Calculations with PBEsol in VASP 6.6.1 give the bulk modulus and density of states near the Fermi level of the 14 crystals of space group P4/nmm listed in the table below.

<table>
<tr><th>crystal</th><th>bulk modulus (GPa)</th><th>DOS within 0.2 eV of the Fermi level (states/eV per atom)</th></tr>
<tr><td>TiCuW</td><td>197</td><td>0.51</td></tr>
<tr><td>BaMgSi</td><td>37</td><td>0.13</td></tr>
<tr><td>SrAg2As2</td><td>74</td><td>0.29</td></tr>
<tr><td>MgGaN</td><td>112</td><td>0.09</td></tr>
<tr><td>HfAu</td><td>159</td><td>0.49</td></tr>
<tr><td>NaInSi</td><td>35</td><td>0.16</td></tr>
<tr><td>HfTaN</td><td>225</td><td>0.46</td></tr>
<tr><td>NiIrGe</td><td>236</td><td>0.89</td></tr>
<tr><td>NaPbSb</td><td>22</td><td>0.20</td></tr>
<tr><td>RuWN</td><td>360</td><td>0.69</td></tr>
<tr><td>NaHgSb</td><td>30</td><td>0.26</td></tr>
<tr><td>TiNbCu</td><td>153</td><td>0.87</td></tr>
<tr><td>YCuAs2</td><td>100</td><td>0.25</td></tr>
<tr><td>LaVBN</td><td>154</td><td>0.75</td></tr>
</table>

The highest density of states near the Fermi level in the table belongs to NiIrGe (0.89 states/eV per atom), the lowest to MgGaN (0.09 states/eV per atom). The density of states near the Fermi level tends to follow the bulk modulus. Crystals whose bulk modulus is higher mostly show a higher density of states near the Fermi level, though not in every case. Compare MgGaN with NaHgSb. The bulk modulus is 112 GPa for MgGaN and 30 GPa for NaHgSb, so that of MgGaN is higher. Even so, the density of states near the Fermi level of MgGaN, 0.09 states/eV per atom, is lower than that of NaHgSb, 0.26 states/eV per atom.